Table of effective electron mass, band gap, static permittivity and refractive index for crystals of space group Pm-3m that contain oxygen

In this experiment 8 crystals of space group Pm-3m that contain oxygen were calculated with PBEsol in VASP 6.6.1, and their effective electron mass, band gap, static permittivity and refractive index are set out below.

```
crystal  electron mass (mₑ)  band gap (eV)  static relative permittivity  long-wavelength refractive index
Mg3CdO4                 0.3           1.06                            18                             1.988
Na8SeO3                 0.3           1.56                             9                             1.915
Na8Se3O                 0.2           1.59                            10                             1.997
Li8TeO3                 0.5           1.64                            93                             1.965
Na3BrO                  0.3           1.91                            10                             1.807
Li8Se3O                 0.4           2.33                            16                             2.074
Li8SeO3                 0.6           2.65                            12                             1.876
Li8S3O                  0.5           2.91                            10                             1.967
```

The band gap and the effective electron mass broadly go together: crystals whose band gap is larger mostly have a larger effective electron mass. The tendency fails for Na8Se3O relative to Mg3CdO4: the band gap is larger for Na8Se3O (1.59 eV, as against 1.06 eV), whereas the effective electron mass is smaller (0.2 mₑ, as against 0.3 mₑ). Li8S3O shows the largest band gap in the table (2.91 eV), Mg3CdO4 the smallest (1.06 eV).